For 6 crystals of space group C2/m we calculated the effective hole mass and volume per atom with PBE+D3(BJ) in GPAW 26.7.0, and the table collects the results.

\begin{tabular}{lrr}
\hline
crystal & hole mass (mₑ) & volume per atom (Å³) \\
\hline
GeP & 0.2 & 19.7 \\
Ga3Te2S & 0.4 & 27.5 \\
Zr2PtSnS8 & 0.5 & 21.0 \\
WMoS4 & 0.7 & 17.3 \\
NiPS3 & 0.8 & 17.7 \\
ZrHfN2Cl2 & 0.9 & 17.0 \\
\hline
\end{tabular}

The effective hole mass spans from 0.2 mₑ for GeP up to 0.9 mₑ for ZrHfN2Cl2. If you sort by volume per atom, the effective hole mass tends to drop as you go along. It is a tendency, not a strict rule. Not every pair fits. For Ga3Te2S the volume per atom is 27.5 Å³ and for GeP it is 19.7 Å³, so Ga3Te2S is ahead there. Its effective hole mass, however, is larger: 0.4 mₑ for Ga3Te2S, 0.2 mₑ for GeP.